Listed below are 8 crystals of the CsCl type together with their lattice parameter a and density, as calculated with BLYP in the unnamed code. The mean atomic mass is not a result of the calculations. It follows directly from the chemical formula.

| crystal | a (Å) | mean atomic mass (u) | density (g/cm³) |
|---|---|---|---|
| NaCl | 3.5546 | 29.2 | 2.2 |
| ScAl | 3.4126 | 36.0 | 3.0 |
| RbBr | 4.2920 | 82.7 | 3.5 |
| SrCd | 4.1496 | 100.0 | 4.6 |
| TiCo | 3.0155 | 53.4 | 6.5 |
| LiPb | 3.6459 | 107.1 | 7.3 |
| YHg | 3.7834 | 144.7 | 8.9 |
| HfPd | 3.3752 | 142.5 | 12.3 |

In this table, the lattice parameter a and the mean atomic mass show no clear relation to each other. The lattice parameter a is largest for RbBr (4.2920 Å) and smallest for TiCo (3.0155 Å). It is instructive to look at ScAl and HfPd. Their lattice parameter a hardly differs (3.4126 Å, 3.3752 Å), but the mean atomic mass of ScAl is 36.0 u and that of HfPd is 142.5 u.